### Point defects in crystals that contain gold, calculated change in volume per atom and distance to the site's neighbours

Values of change in volume per atom and distance to the site's neighbours for 10 point defects in crystals that contain gold follow. They were calculated with PBE in VASP.

```
crystal  crystal structure                      defect  change in volume (%)  mean distance to neighbours (Å)
Au                     hcp  Cd-doped, cell of 36 atoms                 0.367                            2.951
Au5Sn                  R32  Bi-doped, cell of 24 atoms                 1.270                            3.057
Rb3AuO2               R-3c  Cd-doped, cell of 24 atoms                 3.671                            2.104
ZnAu             CsCl type                    6.25% In                 1.283                            2.886
Hf2Au               I4/mmm                      10% Nb                -0.975                            3.080
Ag2Au            CdI2 type                    5.56% In                 0.873                            2.959
ZnAu3                 Cmce                    8.33% In                 2.160                            2.939
LiAuS                 Fddd  Br-doped, cell of 24 atoms                 2.574                            2.752
AlAuS2            P6_3/mmc                      25% Cd                 1.951                            2.679
Au2Bi          cubic Laves  Sn-doped, cell of 24 atoms                -0.358                            3.375
```

The distance to the site's neighbours ranges from 2.104 Å for Cd-doped Rb3AuO2 to 3.375 Å for Sn-doped Au2Bi. A larger change in volume per atom tends to go with a smaller distance to the site's neighbours, with some exceptions. Bi-doped Au5Sn is an exception: its change in volume per atom is larger than that of Cd-doped Au (1.270 % against 0.367 %), yet its distance to the site's neighbours is larger (3.057 Å against 2.951 Å).